We calculate the lattice parameter a, density, minimum direct gap and formation energy of 7 crystals of the CsCl type with r2SCAN in GPAW and collect the values in the table below.

```
crystal   a (Å)  density (g/cm³)  minimum direct gap (eV)  formation energy (eV/atom)
LiBr     3.5208              3.3                      4.5                     -1.5435
KCl      3.7603              2.3                      6.1                     -2.1883
CsH      3.8180              4.0                      3.2                     -0.2503
CsCl     4.1388              3.9                      5.9                     -2.2488
CsBr     4.3266              4.4                      5.2                     -2.1277
RbI      4.4309              4.1                      4.4                     -1.8356
CsI      4.6135              4.4                      4.6                     -1.9158
```

The 4 crystals that contain caesium have a mean density of 4.2 g/cm³, the others one of 3.2 g/cm³. Crystals with a larger lattice parameter a mostly have a higher density as well. KCl breaks the pattern relative to LiBr. Its lattice parameter a is larger (3.7603 Å against 3.5208 Å), and still its density is lower (2.3 g/cm³ against 3.3 g/cm³).